# Table of volume per atom and effective hole mass for crystals that contain fluorine

Here we compare 13 crystals that contain fluorine. We calculate their volume per atom and effective hole mass with PBE, using SIESTA. As a rule, PBE slightly overestimates volumes, which makes the densities slightly too low.

```json
[
  {"crystal": "K2YTe2F (Cmmm)", "volume per atom (Å³)": 31.96, "hole mass (mₑ)": 0.565},
  {"crystal": "Na2YTe2F (Cmmm)", "volume per atom (Å³)": 29.01, "hole mass (mₑ)": 0.679},
  {"crystal": "Li2YTe2F (Cmmm)", "volume per atom (Å³)": 27.28, "hole mass (mₑ)": 0.482},
  {"crystal": "Na5Br4F (I4/mmm)", "volume per atom (Å³)": 26.96, "hole mass (mₑ)": 1.671},
  {"crystal": "LaH2F (P4/mmm)", "volume per atom (Å³)": 24.90, "hole mass (mₑ)": 0.583},
  {"crystal": "GaTlF4 (I-4m2)", "volume per atom (Å³)": 18.98, "hole mass (mₑ)": 1.492},
  {"crystal": "CaClF (P6_3/mmc)", "volume per atom (Å³)": 18.45, "hole mass (mₑ)": 1.352},
  {"crystal": "BaF2 (Pnma)", "volume per atom (Å³)": 18.19, "hole mass (mₑ)": 2.485},
  {"crystal": "PH4F (P6_3mc)", "volume per atom (Å³)": 16.29, "hole mass (mₑ)": 5.210},
  {"crystal": "Y4N3F3 (C2)", "volume per atom (Å³)": 16.16, "hole mass (mₑ)": 2.206},
  {"crystal": "CaF2 (fluorite)", "volume per atom (Å³)": 13.88, "hole mass (mₑ)": 2.012},
  {"crystal": "SrMgF4 (R-3m)", "volume per atom (Å³)": 13.74, "hole mass (mₑ)": 3.443},
  {"crystal": "IrF3 (R-3c)", "volume per atom (Å³)": 12.57, "hole mass (mₑ)": 2.226}
]
```

K2YTe2F has the largest volume per atom in the table, 31.96 Å³, and IrF3 has the smallest volume per atom, 12.57 Å³. On the whole, the crystals with the larger effective hole mass have the smaller volume per atom. Compare BaF2 and CaF2. The effective hole mass of BaF2 is larger, 2.485 mₑ against 2.012 mₑ, but its volume per atom is larger: 18.19 Å³ against 13.88 Å³. Another exception appears when we compare PH4F with IrF3. Although PH4F shows the larger effective hole mass (5.210 mₑ against 2.226 mₑ for IrF3), its volume per atom is larger, with 16.29 Å³ against 12.57 Å³. We follow one element down its group in Li2YTe2F 27.28 Å³, Na2YTe2F 29.01 Å³, K2YTe2F 31.96 Å³. The volume per atom rises at every step. If we take the 3 crystals that contain tellurium, their volume per atom averages 29.42 Å³. The rest average 18.01 Å³.